# Minimum direct gaps of crystals that contain sulfur

For 11 crystals that contain sulfur, the minimum direct gaps were calculated with PBEsol using Quantum ESPRESSO, and the results are given below. Prior to these calculations, all structures were relaxed with LDA. The mean atomic mass is not a calculated result but follows directly from the chemical formula.

| crystal | structure | mean atomic mass (u) | minimum direct gap (eV) |
|---|---|---|---|
| LiYS2O8 | Amm2 | 24.00 | 5.225 |
| YCuS2O8 | Amm2 | 28.71 | 2.605 |
| YAgS2O8 | Amm2 | 32.41 | 2.878 |
| Mg3ZnS4 | P3m1 | 33.32 | 2.731 |
| YAuS2O8 | Amm2 | 39.83 | 2.719 |
| NaVSeS | P-6m2 | 46.24 | 0.211 |
| ZnS | zinc blende | 48.72 | 2.207 |
| Cs2Zn3SN2 | P6/mmm | 65.25 | 0.659 |
| ZnCd3S4 | P-43m | 66.36 | 1.248 |
| ZnIn2Se2S2 | Cmm2 | 73.87 | 1.022 |
| Ag3AuS2 | R32 | 97.45 | 1.470 |

Crystals with a higher mean atomic mass tend to have a smaller minimum direct gap. Against this tendency, the minimum direct gap of Ag3AuS2 (1.470 eV) is larger than that of NaVSeS (0.211 eV), even though the mean atomic mass of Ag3AuS2 (97.45 u) is higher than that of NaVSeS (46.24 u). Another exception is given by Mg3ZnS4 and YCuS2O8. Although the mean atomic mass of Mg3ZnS4 is higher than that of YCuS2O8 (33.32 u against 28.71 u), the minimum direct gap of Mg3ZnS4 is larger (2.731 eV against 2.605 eV). A mean minimum direct gap of 3.357 eV is obtained for the 4 crystals that contain oxygen, compared with 1.364 eV for the others. When one element is exchanged for the next heavier member of its group, as in YCuS2O8 2.605 eV, YAgS2O8 2.878 eV, YAuS2O8 2.719 eV, the minimum direct gap increases at some steps and decreases at others. Of all entries, LiYS2O8 has the largest minimum direct gap, at 5.225 eV, and NaVSeS the smallest, at 0.211 eV.